**Calculated mean nearest-neighbour distance, electron affinity, band gap and ionisation energy for single layers**

This table covers mean nearest-neighbour distance, electron affinity, band gap and ionisation energy for 7 single layers. The numbers come from calculations. They were run in VASP 6.6.1 with optB86b-vdW.

```
crystal	mean nearest-neighbour distance (Å)	electron affinity (eV)	band gap (eV)	ionisation energy (eV)
InSe	2.66	4.6	1.57	6.154
BiSbTe3	3.07	4.5	0.81	5.301
MoS2	2.41	4.3	1.76	6.089
BP	1.85	4.3	0.94	5.232
WMoS4	2.41	4.2	1.78	5.977
WMoSe4	2.54	3.9	1.51	5.383
SnSe	2.72	3.5	0.87	4.377
```

Among these crystals, InSe has the highest ionisation energy. SnSe has the lowest one. The ionisation energy and the band gap tend to rise together. A higher ionisation energy usually comes with a larger band gap. Some crystals may not follow.

Not every pair fits. InSe has the higher ionisation energy, 6.154 eV compared with 5.977 eV for WMoS4. Its band gap, 1.57 eV, is smaller than the 1.78 eV of WMoS4. Averages help here. The 3 crystals that contain molybdenum reach a mean ionisation energy of 5.816 eV. The rest give a mean of 5.266 eV.